Computed values of volume per atom and formation energy for crystals that contain cobalt

Listed in the table are the volume per atom and formation energy of 8 crystals that contain cobalt, computed with PBE using the VASP 6.6.1 code. Unlike the other columns, the mean atomic mass needs no calculation of this kind, since it is fixed by the formula.

| crystal | structure | volume per atom (Å³) | formation energy (eV/atom) | mean atomic mass (u) |
|---|---|---|---|---|
| Ho18Co5Sn4 | Pm | 25.4 | -0.35 | 138.45 |
| Pr3GaCo3 | Cmcm | 20.9 | -0.19 | 95.61 |
| LuCoSn | Pnma | 19.2 | -0.47 | 117.54 |
| Nd2YCo6Pb3 | P6_3/mmc | 18.6 | 0.09 | 112.72 |
| CoRu5 | P-3m1 | 13.3 | 0.05 | 94.05 |
| Tb2Ga2Co15C3 | R-3m | 11.9 | -0.09 | 62.61 |
| CoCu | WC type | 11.5 | 0.15 | 61.24 |
| Cr6Co16Si7 | I4/mmm | 11.5 | -0.24 | 50.05 |

Crystals with a higher mean atomic mass tend to have a larger volume per atom as well, although the trend is not strict. Look at LuCoSn and Pr3GaCo3 to see that the rule is not strict: LuCoSn has a higher mean atomic mass (117.54 u against 95.61 u), but a smaller volume per atom (19.2 Å³ against 20.9 Å³). The mean atomic mass of Pr3GaCo3, 95.61 u, is close to the 94.05 u of CoRu5, but the two crystals are clearly apart in volume per atom, with 20.9 Å³ and 13.3 Å³.